### Computed minimum direct gap and formation energy for crystals of three elements

Here we summarize r2SCAN calculations in VASP of the minimum direct gap and formation energy for 10 crystals of three elements.

| crystal | structure | minimum direct gap (eV) | formation energy (eV/atom) |
|---|---|---|---|
| CaTiO3 | Pnma | 2.8 | -3.488 |
| LuVO4 | I4_1/amd | 3.3 | -3.281 |
| RbCdCl3 | P6_3mc | 4.2 | -1.718 |
| Y3InN4 | R-3m | 1.9 | -1.514 |
| ThNa2F6 | P-62m | 7.4 | -3.865 |
| In2Pb3O6 | I4/mmm | 1.6 | -1.315 |
| Zn2CdO3 | I4/mmm | 2.0 | -1.375 |
| Sc2CdS4 | I-4 | 3.1 | -1.561 |
| ScGaO3 | Pnma | 5.1 | -2.950 |
| AgBiSe2 | R-3m | 1.2 | -0.318 |

On the whole, a higher formation energy goes with a smaller minimum direct gap, but not in every case. One exception is RbCdCl3, with a formation energy of -1.718 eV/atom and a minimum direct gap of 4.2 eV, compared with CaTiO3, with a formation energy of -3.488 eV/atom and a minimum direct gap of 2.8 eV. Its formation energy is higher, but its minimum direct gap is larger. The formation energy is highest for AgBiSe2, with -0.318 eV/atom, and lowest for ThNa2F6, with -3.865 eV/atom.